# Table of effective hole mass, minimum direct gap and effective electron mass for crystals that contain chlorine

We ran PBE calculations in GPAW 26.7.0 for 13 crystals that contain chlorine. The table shows the resulting effective hole mass, minimum direct gap and effective electron mass. The structures used here come from an earlier relaxation with r2SCAN, which is another method. The column with mean atomic mass is not a result of the calculations. It follows directly from the formula.

```
crystal,structure,hole mass (mₑ),minimum direct gap (eV),mean atomic mass (u),electron mass (mₑ)
ScCdS2Cl,P2/m,0.525,1.165,51,0.30
LiTlCl3,Fm-3m,0.581,1.450,64,0.27
GaCdS2Cl,P2/m,0.745,0.820,56,0.22
SnPbCl2F2,P4mm,1.218,3.098,72,0.45
AlCdS2Cl,P2/m,0.900,1.551,48,0.26
InCdS2Cl,P2/m,1.095,0.794,65,0.19
NaTlCl3,Fm-3m,0.582,1.456,67,0.27
CsTlCl3,Fm-3m,0.602,1.593,89,0.30
BiCl3,P6_3/m,1.876,3.197,79,0.75
CsLiAu2Cl6,I-4m2,0.186,0.550,75,0.16
InCl,rock salt,0.334,1.482,75,0.30
PbBrCl,P4/nmm,0.706,2.825,108,0.49
TlCl,rock salt,0.448,2.438,120,0.35
```

Of all crystals in the table, BiCl3 has the largest effective electron mass (0.75 mₑ). CsLiAu2Cl6 has the smallest effective electron mass (0.16 mₑ). As a rule, a larger minimum direct gap comes with a larger effective electron mass. There may be exceptions.

Compare AlCdS2Cl (minimum direct gap 1.551 eV, effective electron mass 0.26 mₑ) with ScCdS2Cl (minimum direct gap 1.165 eV, effective electron mass 0.30 mₑ). AlCdS2Cl has the larger minimum direct gap, yet the smaller effective electron mass. In the series AlCdS2Cl 0.26 mₑ, GaCdS2Cl 0.22 mₑ, InCdS2Cl 0.19 mₑ, one element is replaced by the next one down its group. Each time, the effective electron mass decreases.